We compute the maximum atomic spin moment and change in volume per atom of 10 point defects in crystals that contain magnesium with r2SCAN, using the unnamed plane-wave code, and collect the results in the table.

| crystal | crystal structure | defect | max. spin moment of an atom (μB) | change in volume (%) |
|---|---|---|---|---|
| La2MgHfO6 | P2_1/c | 4.17% N | 0.7 | 0.5 |
| Mg3BN3 | P4/mmm | C-doped, cell of 56 atoms | 0.4 | 0.8 |
| MgVO3 | Cmcm | Bi-doped, cell of 40 atoms | 0.8 | −0.8 |
| MgSiO3 | Cmcm | B-doped, cell of 60 atoms | 0.5 | 1.2 |
| La2MgGeO6 | R-3 | In-doped, cell of 40 atoms | 0.1 | 3.3 |
| Mg6ZnCrO8 | P4/mmm | N-doped, cell of 32 atoms | 2.8 | −0.4 |
| Mg2ZnO3 | P2/m | Au-doped, cell of 48 atoms | 0.4 | 2.0 |
| MgZn5O6 | Cm | Ag-doped, cell of 36 atoms | 0.3 | 1.6 |
| MgCu2O3 | Pmmn | Cr-doped, cell of 48 atoms | 2.5 | −0.4 |
| MgO | rock salt | Co-doped, cell of 54 atoms | 2.6 | 0.0 |

A larger change in volume per atom tends to go with a smaller maximum atomic spin moment in this set. An exception is Co-doped MgO, whose change in volume per atom of 0.0 % is larger than that of Bi-doped MgVO3 (−0.8 %), while its maximum atomic spin moment, 2.6 μB, is larger than that of Bi-doped MgVO3, 0.8 μB. The change in volume per atom reaches its maximum for In-doped La2MgGeO6 (3.3 %) and its minimum for Bi-doped MgVO3 (−0.8 %).